The table lists the density, volume per atom and formation energy of 10 crystals of space group Pmmm, calculated with PBEsol in VASP 6.6.1. Unlike the other columns, the mean atomic mass follows from the formula alone.

```json
[
  {"crystal": "HfTiSi2O8", "density (g/cm³)": 5.84, "volume per atom (Å³)": 9.73, "mean atomic mass (u)": 34.21, "formation energy (eV/atom)": -2.9214},
  {"crystal": "Ti2SiSnO8", "density (g/cm³)": 4.99, "volume per atom (Å³)": 10.28, "mean atomic mass (u)": 30.88, "formation energy (eV/atom)": -2.6006},
  {"crystal": "HfTi2NbO8", "density (g/cm³)": 6.09, "volume per atom (Å³)": 11.24, "mean atomic mass (u)": 41.26, "formation energy (eV/atom)": -3.1033},
  {"crystal": "ZrTi2WO8", "density (g/cm³)": 6.13, "volume per atom (Å³)": 11.27, "mean atomic mass (u)": 41.57, "formation energy (eV/atom)": -2.8370},
  {"crystal": "Hf2GeSnO8", "density (g/cm³)": 8.06, "volume per atom (Å³)": 11.60, "mean atomic mass (u)": 56.36, "formation energy (eV/atom)": -2.6552},
  {"crystal": "Al8Co3Pt5", "density (g/cm³)": 10.72, "volume per atom (Å³)": 13.24, "mean atomic mass (u)": 85.50, "formation energy (eV/atom)": -0.8127},
  {"crystal": "InCuAgRu", "density (g/cm³)": 10.52, "volume per atom (Å³)": 15.28, "mean atomic mass (u)": 96.83, "formation energy (eV/atom)": 0.1653},
  {"crystal": "Pt10Si2SnPb", "density (g/cm³)": 17.33, "volume per atom (Å³)": 15.97, "mean atomic mass (u)": 166.63, "formation energy (eV/atom)": -0.4746},
  {"crystal": "AlRhIr", "density (g/cm³)": 10.86, "volume per atom (Å³)": 16.42, "mean atomic mass (u)": 107.37, "formation energy (eV/atom)": 0.0256},
  {"crystal": "LiLaCdSbAs", "density (g/cm³)": 6.52, "volume per atom (Å³)": 23.16, "mean atomic mass (u)": 90.99, "formation energy (eV/atom)": -0.6812}
]
```

There is a positive tendency: where the volume per atom is larger, the mean atomic mass is usually higher. The tendency does not hold for LiLaCdSbAs and Pt10Si2SnPb. Although LiLaCdSbAs has a larger volume per atom (23.16 Å³ against 15.97 Å³), its mean atomic mass is lower (90.99 u against 166.63 u). Of the crystals in the table, LiLaCdSbAs has the largest volume per atom, at 23.16 Å³, and HfTiSi2O8 has the smallest volume per atom, at 9.73 Å³. A mean volume per atom of 10.82 Å³ is found for the 5 crystals that contain oxygen. The other crystals average 16.81 Å³.